### Table of formation energy and density of states near the Fermi level for crystals that contain bismuth

This log entry collects the formation energy and density of states near the Fermi level of 9 crystals that contain bismuth, calculated at the PBE+D3(BJ) level in GPAW. Unlike the other columns, the mean atomic mass was not obtained from the calculations. It follows from the formula.

```
crystal,mean atomic mass (u),formation energy (eV/atom),DOS within 0.2 eV of the Fermi level (states/eV per atom)
SnPbBi2 (R3m),186,0.24,0.33
BiSe (zinc blende),144,0.14,0.72
Cd2BiPTe6 (P31m),123,-0.04,0.47
TaBiAs2Cl2 (P-6m2),102,-0.15,0.51
VBiAs2Cl2 (P-6m2),80,-0.17,0.77
NbBiSe4 (P2/m),103,-0.49,0.20
BiSbI4Cl4 (Pmmm),98,-0.68,0.63
Sc2Bi2As3Br3 (C2/m),97,-0.91,0.15
Sc2Bi2As3Cl3 (C2/m),84,-0.99,0.14
```

Range of formation energy: from -0.99 eV/atom for Sc2Bi2As3Cl3 up to 0.24 eV/atom for SnPbBi2. There is a general tendency for a higher mean atomic mass to come with a higher formation energy. Compared with VBiAs2Cl2, BiSbI4Cl4 has a higher mean atomic mass, 98 u against 80 u, and nevertheless a lower formation energy, -0.68 eV/atom against -0.17 eV/atom.